Each row of the table is one of 9 crystals that contain palladium, with its Poisson's ratio and elastic constant C12 as obtained from PBEsol calculations in the unnamed code.

| crystal | structure | Poisson's ratio | C12 (GPa) |
|---|---|---|---|
| In2Pd | P4/mmm | 0.3682 | 55 |
| ZnNiPd2 | P4/mmm | 0.3805 | 71 |
| NiPdSn4 | P4/mmm | 0.3739 | 85 |
| InAuPdSn | P3m1 | 0.3982 | 100 |
| GaAuPdSn | P3m1 | 0.4335 | 107 |
| Ta3Pd | Pm-3n | 0.3177 | 121 |
| Ag2Pd7 | P-31m | 0.3617 | 144 |
| Zn2CuPd | P4/mmm | 0.4004 | 149 |
| Ta8Pd | I4/mmm | 0.3388 | 174 |

Of the crystals in the table, GaAuPdSn has the highest Poisson's ratio, at 0.4335, and Ta3Pd has the lowest, at 0.3177. For these crystals, the elastic constant C12 does not follow the Poisson's ratio in any clear way. For InAuPdSn the Poisson's ratio is 0.3982, and for Zn2CuPd it is 0.4004, which is almost the same. The elastic constant C12, on the other hand, is 100 GPa for InAuPdSn and 149 GPa for Zn2CuPd. Among the crystals, 3 contain tin. Their mean Poisson's ratio is 0.4019, compared with 0.3612 for the remaining ones.